Calculated values of the maximum shift of a host atom, defect formation energy and outward shift of the neighbours follow for 10 point defects in crystals that contain germanium. The method is PBE, and the program is Quantum ESPRESSO.

| crystal | crystal structure | defect | max. shift of a host atom (Å) | defect formation energy (eV) | mean outward shift of neighbours (Å) |
|---|---|---|---|---|---|
| RuGe | P2_13 | Ru vacancy, cell of 31 atoms | 0.168 | 0.15 | -0.06 |
| PdIrGe | P4/nmm | Ir vacancy, cell of 23 atoms | 0.224 | 0.46 | -0.06 |
| GeO2 | I4_1/amd | O vacancy, cell of 29 atoms | 0.208 | 1.70 | 0.06 |
| Zr3Ge3N8 | R3 | N vacancy (next to 3 Ge), cell of 27 atoms | 0.122 | 1.82 | 0.07 |
| Ti2SiGe | Pmmm | Ge vacancy, cell of 31 atoms | 0.100 | 2.04 | -0.04 |
| ScAuGe | P6_3mc | Ge vacancy, cell of 35 atoms | 0.258 | 2.06 | -0.10 |
| La3CuGeSe7 | P6_3 | Cu-on-Se antisite (site 1 of 3), cell of 24 atoms | 0.492 | 3.00 | -0.49 |
| Li2CdGeO4 | C222_1 | O vacancy (next to 1 Ge), cell of 31 atoms | 0.493 | 3.24 | -0.12 |
| Zr2SiGeO8 | I-4 | O vacancy (next to 1 Ge), cell of 23 atoms | 0.365 | 3.65 | -0.36 |
| SiGeO4 | Cmmm | O vacancy (next to 1 Ge and 2 Si), cell of 23 atoms | 0.720 | 4.31 | -0.17 |

The largest maximum shift of a host atom belongs to the O vacancy in SiGeO4 (0.720 Å), the smallest maximum shift of a host atom to the Ge vacancy in Ti2SiGe (0.100 Å). Crystals with a larger maximum shift of a host atom mostly have a smaller outward shift of the neighbours. Compare the O vacancy in Li2CdGeO4 with the O vacancy in Zr2SiGeO8: the maximum shift of a host atom is 0.493 Å and 0.365 Å, so the O vacancy in Li2CdGeO4 has the larger maximum shift of a host atom. The outward shift of the neighbours of the O vacancy in Li2CdGeO4 (-0.12 Å) is nevertheless larger than that of the O vacancy in Zr2SiGeO8 (-0.36 Å). The 4 crystals that contain oxygen have a mean maximum shift of a host atom of 0.447 Å. The others have a mean of 0.227 Å. The defects are neutral, and their energies refer to atoms exchanged with the pure elements.